# Mean nearest-neighbour distance and density for crystals of space group P4/mmm that contain copper

The data cover 15 crystals of space group P4/mmm that contain copper. Their mean nearest-neighbour distance and density were computed in SevenNet at the SevenNet-0 level. No calculation was needed for the mean atomic mass. The formula determines it.

| crystal | mean nearest-neighbour distance (Å) | mean atomic mass (u) | density (g/cm³) |
|---|---|---|---|
| CaCuO2 | 2.08 | 33.91 | 4.690 |
| RbMgCuF4 | 2.18 | 35.62 | 3.547 |
| ZnCuO2 | 2.12 | 40.23 | 6.785 |
| CaCuS2 | 2.48 | 41.94 | 3.455 |
| Ba2Ca2Cu3HgO8 | 2.13 | 54.63 | 5.909 |
| AlNi6Cu | 2.50 | 55.34 | 8.284 |
| TiCu | 2.67 | 55.71 | 6.335 |
| TaAl5CuMo | 2.72 | 59.42 | 6.469 |
| Ni2Cu3 | 2.51 | 61.60 | 8.957 |
| Ti2CuRu | 2.67 | 65.09 | 7.364 |
| CaCuSe2 | 2.60 | 65.39 | 4.681 |
| AlCuPd2 | 2.65 | 75.84 | 9.043 |
| CuMo | 2.58 | 79.75 | 9.578 |
| In2NiCu | 2.76 | 87.97 | 8.941 |
| InCu | 2.85 | 89.18 | 8.370 |

The density and the mean atomic mass tend to rise together. Where the density is higher, the mean atomic mass is mostly higher too. ZnCuO2 and CaCuSe2 form an exception. The density of ZnCuO2 is 6.785 g/cm³, against 4.681 g/cm³ for CaCuSe2. The mean atomic mass of ZnCuO2 is 40.23 u, which is lower than the 65.39 u of CaCuSe2. CaCuSe2 is less dense than ZnCuO2. Its atoms are heavier. Each atom of CaCuSe2 occupies 23.20 Å³, each atom of ZnCuO2 only 9.85 Å³. That difference in volume explains the density fully. In the series CaCuO2 4.690 g/cm³, CaCuS2 3.455 g/cm³, CaCuSe2 4.681 g/cm³, only one element changes, moving down its group. The density rises at some steps and falls at others.